## Exercise: surface energy and work function for a set of films with (0001) faces

Using Quantum ESPRESSO with PBE, the surface energy and work function were calculated for each of 9 films with (0001) faces, and the table records the results.

```
crystal      crystal structure    film  surface energy (J/m²)  work function (eV)
Cu(0001)                   hcp   8.4 Å                    1.3               4.807
WSn2(0001)              P6_222   7.5 Å                    0.9               4.281
Pb(0001)                   hcp  11.7 Å                    0.2               3.814
Al3In(0001)           P6_3/mmc   5.1 Å                    0.4               4.025
Co(0001)                   hcp  10.1 Å                    2.1               4.948
Tc(0001)                   hcp  13.2 Å                    2.2               4.680
Hf3Sb(0001)           P6_3/mmc  10.3 Å                    1.1               4.078
Te(0001)                P3_121   7.9 Å                    0.6               4.608
Pd(0001)              P6_3/mmc  11.3 Å                    1.3               5.232
```

The table showed a tendency for the work function to be larger in crystals whose surface energy was higher. Comparing Tc(0001) with Pd(0001) gave a counterexample. The surface energy of Tc(0001), 2.2 J/m², was higher than that of Pd(0001), 1.3 J/m², whereas its work function, 4.680 eV, was smaller than the 5.232 eV found for Pd(0001). At one end of the range stood Pd(0001), with a work function of 5.232 eV, the largest work function in the table. At the other end stood Pb(0001), with 3.814 eV.